### A table of band gap and lattice parameter a for crystals of space group I-4m2 that contain sulfur

The table we put together listed the band gap and lattice parameter a of 12 crystals of space group I-4m2 that contain sulfur, all calculated with PBEsol+D3 in SIESTA.

| crystal | band gap (eV) | a (Å) |
|---|---|---|
| Mg3Te2S | 2.27 | 4.39 |
| Zn3SeS2 | 2.08 | 3.81 |
| MgCd2S3 | 1.88 | 4.06 |
| Cd2PbS3 | 1.33 | 4.21 |
| Zn3Te2S | 1.32 | 4.11 |
| Mg2HgSe2S | 1.27 | 4.22 |
| Cd3SeS2 | 1.02 | 4.13 |
| Cd3Te2S | 0.73 | 4.40 |
| Cd2HgS3 | 0.66 | 4.10 |
| Cd5TeSe2S2 | 0.64 | 4.26 |
| Zn2HgSe2S | 0.61 | 4.00 |
| Cd2HgSe2S | 0.25 | 4.23 |

Of all the crystals, Cd3Te2S had the largest lattice parameter a, 4.40 Å, and Zn3SeS2 had the smallest lattice parameter a, 3.81 Å. Between band gap and lattice parameter a we found no clear relation in this table. The 3 crystals that contain zinc had a mean lattice parameter a of 3.97 Å, compared with 4.22 Å for the others.